# Calculated maximum atomic spin moment, density and lattice parameter a of crystals with the Heusler structure

Consider the 8 crystals with the Heusler structure in the table below, whose maximum atomic spin moment, density and lattice parameter a have been obtained from PBE calculations run in GPAW.

| crystal | max. spin moment of an atom (μB) | density (g/cm³) | a (Å) |
|---|---|---|---|
| CoAg2Bi | 1.5 | 10.4 | 6.769 |
| MnRh2Ge | 3.6 | 9.8 | 6.089 |
| FeCoPt2 | 3.0 | 15.0 | 6.074 |
| MnNi2Sb | 3.5 | 8.8 | 6.057 |
| TaMn2Al | 1.1 | 9.8 | 6.001 |
| CoCu2Ru | 1.8 | 9.5 | 5.846 |
| FeCo2Ge | 2.8 | 8.6 | 5.745 |
| Zr2TiGe | 0.8 | 6.6 | 4.764 |

Of all the crystals in the table, FeCoPt2 has the highest density, 15.0 g/cm³, and Zr2TiGe the lowest, 6.6 g/cm³. If we order the crystals by density, the lattice parameter a mostly increases along the list, so a higher density tends to come with a larger lattice parameter a. A case that runs against it is FeCoPt2, whose density of 15.0 g/cm³ exceeds the 10.4 g/cm³ of CoAg2Bi, while its lattice parameter a of 6.074 Å is smaller than the value for CoAg2Bi, 6.769 Å. Averaging the density over the 3 crystals that contain germanium gives 8.3 g/cm³, compared with 10.7 g/cm³ for the rest.